# Computed formation energy, density and volume per atom for crystals of space group I4mm that contain antimony

Computed with PBE (VASP): formation energy, density and volume per atom for 13 crystals of space group I4mm that contain antimony.

| crystal | formation energy (eV/atom) | density (g/cm³) | volume per atom (Å³) |
|---|---|---|---|
| Pt6GeSb | −0.1774 | 17.1 | 16.563 |
| Pt6SbAs | −0.1156 | 16.9 | 16.787 |
| Pt6SbP | −0.1124 | 16.6 | 16.585 |
| HfAlFe2Sb | −0.0684 | 8.6 | 17.020 |
| Ga4Bi3Sb | 0.0404 | 7.9 | 27.113 |
| SrPd2SbAs | −0.7467 | 7.4 | 22.361 |
| La4BiSb | −0.8327 | 7.3 | 33.657 |
| GaInSbN3 | 0.4947 | 7.1 | 13.587 |
| BaLaMn2Sb4 | −0.6028 | 6.4 | 28.246 |
| ScGaInSb3 | −0.2436 | 6.0 | 27.449 |
| Ba4BiSb | −0.8155 | 5.4 | 45.411 |
| In2BSbP2 | 0.4736 | 4.6 | 25.451 |
| Cs5Sr2BiSb2 | −0.5580 | 4.2 | 51.039 |

Cs5Sr2BiSb2 has the largest volume per atom (51.039 Å³), GaInSbN3 the smallest (13.587 Å³). The volume per atom and the density tend to move in opposite directions: larger volume per atom, lower density.

Compare HfAlFe2Sb and GaInSbN3: the volume per atom of HfAlFe2Sb is larger (17.020 Å³ against 13.587 Å³), while its density is higher (8.6 g/cm³ against 7.1 g/cm³). HfAlFe2Sb takes up more volume per atom than GaInSbN3 but is still denser. Its atoms are heavier on average, 87.78 u against 58.05 u, and with density being mean atomic mass over volume per atom, that settles it.